# Computed ionisation energy, minimum direct gap and electron affinity of films with (110) faces

For 11 films with (110) faces I ran WC calculations in Quantum ESPRESSO. The table gives the resulting ionisation energy, minimum direct gap and electron affinity. I relaxed all crystal structures with PBEsol before these calculations.

| crystal | crystal structure | film | ionisation energy (eV) | minimum direct gap (eV) | electron affinity (eV) |
|---|---|---|---|---|---|
| GaAlN2(110) | – | 8 Å, Al at the surface | 4.40 | 1.74 | 3.42 |
| Si(110) | diamond | 9.6 Å, H-capped | 4.68 | 0.94 | 3.74 |
| Cs2PtI2Br4(110) | – | 8 Å, I at the surface | 5.63 | 0.92 | 4.74 |
| Sc4AlN5(110) | C2/m | 8.8 Å | 3.24 | 0.85 | 2.55 |
| AlN(110) | zinc blende | 6.2 Å | 5.79 | 2.70 | 3.32 |
| SiO2(110) | rutile | 5.9 Å | 8.13 | 4.11 | 4.01 |
| Y2Si2O7(110) | C2/m | 16.1 Å | 6.36 | 4.31 | 2.05 |
| Zr3W2O10(110) | – | 7 Å, W at the surface | 4.93 | 0.39 | 4.61 |
| Cs2PtBr6(110) | – | 8 Å, Br at the surface | 6.36 | 1.64 | 4.72 |
| ZrO2(110) | – | 7 Å, Zr at the surface | 5.87 | 3.26 | 2.62 |
| AlSb(110) | zinc blende | 17.4 Å | 4.87 | 1.17 | 4.27 |

- Where the ionisation energy is higher, the minimum direct gap is mostly larger as well.
- One exception: Cs2PtI2Br4(110) has a higher ionisation energy than GaAlN2(110), 5.63 eV against 4.40 eV, but its minimum direct gap is smaller, 0.92 eV against 1.74 eV.
- The tendency fails likewise for Zr3W2O10(110) and Si(110). Of the two, Zr3W2O10(110) has the higher ionisation energy (4.93 eV versus 4.68 eV), but its minimum direct gap is smaller, at 0.39 eV versus 0.94 eV.
- Y2Si2O7(110) has the largest minimum direct gap in the table, 4.31 eV. Zr3W2O10(110) has the smallest, 0.39 eV.